### Volume per atom, transverse speed of sound and elastic constant C33 of crystals that contain cadmium

This table reports calculated volume per atom, transverse speed of sound and elastic constant C33 for 11 crystals that contain cadmium. The calculations used PET-OMat-S+D3(BJ) in UPET 0.3.1.

```
crystal            volume per atom (Å³)  transverse speed of sound (km/s)  C33 (GPa)
MgCdGe2P4 (I-4)                   21.96                              2.99       89.5
KCdP (P4/nmm)                     24.94                              2.15       55.5
BeCd2Te2Se (P3m1)                 28.08                              1.67      100.1
CdHgS2 (P3m1)                     25.60                              1.58       88.5
Cd4TeSe2S (P-42m)                 29.21                              1.55       58.9
ZnCdHgTe3 (P3m1)                  32.63                              1.48       74.9
Cs4CdAsP (R3m)                    45.82                              1.29       28.3
Cd2HgTe3 (P3m1)                   34.88                              1.29       60.7
Cd2AsI (P3m1)                     33.24                              1.28       37.3
Cd2HgTe3 (I-4m2)                  34.89                              1.25       44.5
Cd2AsI (R3m)                      33.04                              1.11       30.0
```

With 2.99 km/s, MgCdGe2P4 shows the highest transverse speed of sound of the crystals listed, whereas Cd2AsI (R3m) shows the lowest transverse speed of sound, 1.11 km/s. Crystals with a larger volume per atom tend to have a lower transverse speed of sound. Cs4CdAsP and Cd2AsI (R3m) depart from this tendency. Cs4CdAsP has the larger volume per atom (45.82 Å³ against 33.04 Å³), yet its transverse speed of sound (1.29 km/s) is higher than that of Cd2AsI (R3m) (1.11 km/s). For the 3 crystals that contain phosphorus, the transverse speed of sound averages 2.14 km/s. The other crystals average 1.40 km/s.